## Worked example: density and volume per atom of crystals of space group P-3m1 that contain sulfur

Here we look at 16 crystals of space group P-3m1 that contain sulfur. Their density and volume per atom, given in the table, come from calculations with PBE carried out in VASP 6.6.1. The mean atomic mass is fixed by the formula, so it is not among the calculated results.

| crystal | density (g/cm³) | mean atomic mass (u) | volume per atom (Å³) |
|---|---|---|---|
| Hf2W2TeS | 12.5 | 147.4 | 19.56 |
| Tl3S2 | 7.5 | 135.5 | 30.03 |
| Pt3S2 | 13.2 | 129.9 | 16.37 |
| NdBi2S3 | 6.8 | 109.7 | 26.92 |
| Hf2SnS2 | 8.2 | 108.0 | 21.87 |
| In7S | 5.9 | 104.5 | 29.45 |
| MgTl2S2 | 5.8 | 99.4 | 28.58 |
| InCdS2 | 5.5 | 72.8 | 22.08 |
| Nb2PdS2 | 6.3 | 71.3 | 18.69 |
| Zr2SeS2 | 5.1 | 65.1 | 21.24 |
| Ga4SnS3 | 4.6 | 61.7 | 22.23 |
| ZnIn2S4 | 3.7 | 60.5 | 26.94 |
| Ca5Si2S2 | 2.5 | 35.6 | 23.32 |
| Mg5CdS6 | 3.2 | 35.5 | 18.36 |
| Ca2S3 | 2.4 | 35.3 | 23.92 |
| Mg5ZnS6 | 3.0 | 31.6 | 17.64 |

The density ranges from 2.4 g/cm³ for Ca2S3 up to 13.2 g/cm³ for Pt3S2. The mean atomic mass and the density tend to rise together: where the mean atomic mass is higher, the density is usually higher too. One exception is MgTl2S2 compared with Nb2PdS2. Its mean atomic mass of 99.4 u exceeds the 71.3 u of Nb2PdS2, while its density of 5.8 g/cm³ is lower than the 6.3 g/cm³ of Nb2PdS2. Although the atoms of MgTl2S2 are heavier, it is the less dense of the two, because those atoms take up more room: the volume per atom is 28.58 Å³ for MgTl2S2, against 18.69 Å³ for Nb2PdS2. Since density is mean atomic mass divided by volume per atom, the larger volume outweighs the larger mass.